Sheets that contain sulfur: ionisation energy and minimum direct gap

This table lists the ionisation energy and minimum direct gap of 12 sheets that contain sulfur, which I calculated with LDA in Quantum ESPRESSO 7.5. I took the crystal structures as relaxed with PBEsol and did not relax them again.

```
crystal,ionisation energy (eV),minimum direct gap (eV)
PbPS3,6.23,2.2
W2MoS6,6.02,1.8
PbS,4.64,1.5
HfSeS,5.91,1.5
GeS,4.76,1.3
SnS,4.65,1.3
Ge2SeS,4.63,1.1
ZrS3,6.11,1.0
Sn2SeS,4.57,1.0
HfS3,6.06,1.0
GeSnSe2S2,6.22,0.6
TiS3,5.58,0.2
```

I find the largest minimum direct gap for PbPS3 (2.2 eV) and the smallest minimum direct gap for TiS3 (0.2 eV). The minimum direct gap and the ionisation energy do not follow each other in any clear way here.